**Results for crystals that contain calcium: minimum direct gap and effective electron mass**

We calculate minimum direct gap and effective electron mass for 8 crystals that contain calcium with rSCAN, using VASP 6.6.1, and list them below.

\begin{tabular}{lrrr}
\hline
crystal & structure & minimum direct gap (eV) & electron mass (mₑ) \\
\hline
CaZnSe2 & P3m1 & 1.8 & 0.167 \\
CaZnSeS & P3m1 & 2.3 & 0.219 \\
CaSnO3 & R-3 & 4.1 & 0.385 \\
CaSe & rock salt & 3.4 & 0.397 \\
CaTi2PbO6 & P4/mmm & 2.4 & 0.662 \\
CaSnB2O6 & R-3 & 5.1 & 0.683 \\
BaCaHf2O6 & Amm2 & 4.6 & 0.686 \\
CaCl2 & fluorite & 5.3 & 0.782 \\
\hline
\end{tabular}

Across the table, minimum direct gaps and effective electron masses mostly rise together. Not every pair follows the rule. The minimum direct gap of CaSnO3 is larger than that of CaTi2PbO6, 4.1 eV against 2.4 eV, yet its effective electron mass, 0.385 mₑ, is smaller than that of CaTi2PbO6, 0.662 mₑ. Crystals that contain selenium (3 in the table) average 0.261 mₑ in effective electron mass, against 0.640 mₑ for the others. The effective electron mass is largest for CaCl2, at 0.782 mₑ, and smallest for CaZnSe2, at 0.167 mₑ.